The values below are minimum optical phonon frequency, density of states near the Fermi level and maximum zone-centre phonon frequency without LO shift of 6 crystals of space group Cmcm, computed with LDA as implemented in GPAW. Values of mean atomic mass follow from each formula and are not outputs of the calculations.

```
crystal  min. optical phonon at Γ (cm⁻¹)  mean atomic mass (u)  DOS within 0.2 eV of the Fermi level (states/eV per atom)  max. phonon at Γ, no LO shift (cm⁻¹)
In                                    26                   115                                                       0.45                                 125.6
BaGe                                  72                   105                                                       0.32                                 199.9
YGe                                  111                    81                                                       0.49                                 217.4
VGa                                   30                    60                                                       0.59                                 319.0
CaGe                                  93                    56                                                       0.44                                 230.3
CaSi                                 154                    34                                                       0.48                                 389.3
```

The highest maximum zone-centre phonon frequency without LO shift in the table belongs to CaSi (389.3 cm⁻¹), the lowest to In (125.6 cm⁻¹). The maximum zone-centre phonon frequency without LO shift generally runs against the mean atomic mass: a higher mean atomic mass mostly comes with a lower maximum zone-centre phonon frequency without LO shift. Against this tendency, VGa combines a higher mean atomic mass than CaGe (60 u against 56 u) with a maximum zone-centre phonon frequency without LO shift that is higher (319.0 cm⁻¹ against 230.3 cm⁻¹).